What follows is a table of 12 films with (001) faces with their mean nearest-neighbour distance and surface energy, each value calculated with MACE-MPA-0 in MACE 0.3.16.

| crystal | crystal structure | film | mean nearest-neighbour distance (Å) | surface energy (J/m²) |
|---|---|---|---|---|
| SiO2(001) | P4_12_12 | 7.1 Å | 1.591 | 1.907 |
| VO2(001) | C2/m | 18.5 Å | 1.817 | 0.544 |
| GeO2(001) | P4_2/mnm | 7.3 Å | 1.852 | 1.958 |
| MgTa2O6(001) | P4_2/mnm | 18.4 Å | 1.953 | 1.768 |
| Co(001) | Fd-3m | 6.0 Å | 2.315 | 2.400 |
| TiNiSi(001) | P4/nmm | 18.6 Å | 2.429 | 1.963 |
| FeCo(001) | Imma | 8.1 Å | 2.433 | 2.295 |
| CoCu(001) | P2/m | 6.1 Å | 2.457 | 1.621 |
| MnFe2(001) | I4/mmm | 15.9 Å | 2.460 | 2.750 |
| VNi2(001) | Immm | 11.3 Å | 2.505 | 2.640 |
| Ni3Sn2Sb2(001) | C2/m | 15.3 Å | 2.595 | 0.603 |
| SrIn2Pt(001) | Cmcm | 16.0 Å | 2.876 | 0.736 |

SrIn2Pt(001) comes out with the largest mean nearest-neighbour distance in the table (2.876 Å), and SiO2(001) with the smallest mean nearest-neighbour distance (1.591 Å). The surface energy and the mean nearest-neighbour distance do not seem to be connected in any obvious way here. GeO2(001) and TiNiSi(001) have nearly the same surface energy, 1.958 J/m² and 1.963 J/m², yet their mean nearest-neighbour distances differ clearly, at 1.852 Å and 2.429 Å.